Calculated elastic constant C13, density and formation energy of crystals that contain manganese

This table holds calculated values of the elastic constant C13, density and formation energy for 8 crystals that contain manganese, obtained with PET-OMat-S in UPET 0.3.1.

\begin{tabular}{lrrrr}
\hline
crystal & structure & C13 (GPa) & density (g/cm³) & formation energy (eV/atom) \\
\hline
KMnIrAs2 & I-4m2 & 30.43 & 6.7 & -0.4064 \\
Mn8Cr & I4/mmm & 88.67 & 8.1 & 0.0501 \\
TiMn6Al3As3 & P-6m2 & 39.40 & 6.2 & -0.3055 \\
MnNi6Pt & P4/mmm & 146.53 & 10.7 & -0.0872 \\
MnFe4Co2Pt & P4/mmm & 168.52 & 10.1 & -0.0048 \\
Cs2MnCoI6 & P-3m1 & 2.91 & 4.6 & -0.9043 \\
Mn3Co3AsP2 & P-6 & 108.39 & 7.5 & -0.5185 \\
MnFeCo2Ni2Pt2 & P4/mmm & 149.68 & 12.2 & -0.1250 \\
\hline
\end{tabular}

Crystals with a higher elastic constant C13 tend to have a higher density as well, though the relation is not strict. An exception is TiMn6Al3As3: its elastic constant C13 of 39.40 GPa is higher than that of KMnIrAs2 (30.43 GPa), while its density of 6.2 g/cm³ is lower than that of KMnIrAs2 (6.7 g/cm³). The elastic constant C13 is highest for MnFe4Co2Pt, at 168.52 GPa, and lowest for Cs2MnCoI6, at 2.91 GPa.